### Table of maximum gap near the Fermi level and defect formation energy for point defects in crystals that contain selenium

Table below has 8 point defects in crystals that contain selenium. Columns: maximum gap near the Fermi level and defect formation energy. All values calculated with PBEsol in Quantum ESPRESSO 7.5.

| crystal | crystal structure | defect | max. gap near the Fermi level (eV) | defect formation energy (eV) |
|---|---|---|---|---|
| Cd2SeS | P3m1 | S vacancy, cell of 35 atoms | 1.295 | 2.779 |
| CdCu2SiSe4 | I-4 | Se interstitial, cell of 33 atoms | 0.309 | 1.857 |
| MgZn3CdSe5 | Imm2 | Se vacancy (site 5 of 5), cell of 29 atoms | 1.374 | 3.312 |
| Ga2CuAgSe4 | I-4 | Cu vacancy, cell of 31 atoms | 0.440 | 0.510 |
| ZnHgTeSe | R3m | Hg-on-Se antisite, cell of 28 atoms | 0.645 | 2.263 |
| Zn2Cd4Se3S3 | P3m1 | Se vacancy (next to 4 Cd), cell of 35 atoms | 0.763 | 2.229 |
| Cd4TeSe3 | P-43m | Se vacancy, cell of 31 atoms | 1.034 | 2.527 |
| Zn6SeS5 | P3m1 | Zn vacancy (site 1 of 6), cell of 35 atoms | 1.708 | 4.060 |

The maximum gap near the Fermi level of the Zn vacancy in Zn6SeS5 is the largest here, 1.708 eV. That of the Se interstitial in CdCu2SiSe4 is the smallest, 0.309 eV. Defect formation energy and maximum gap near the Fermi level tend to rise together here. There are exceptions. Not all pairs follow. For the Se interstitial in CdCu2SiSe4, defect formation energy is 1.857 eV and maximum gap near the Fermi level is 0.309 eV. For the Cu vacancy in Ga2CuAgSe4, defect formation energy is 0.510 eV and maximum gap near the Fermi level is 0.440 eV. So the higher defect formation energy comes with the smaller maximum gap near the Fermi level here. Split the table. The 3 crystals that contain sulfur have a mean maximum gap near the Fermi level of 1.255 eV. The remaining ones have 0.760 eV. All defects here are neutral. Energies refer to exchange of atoms with the pure elements.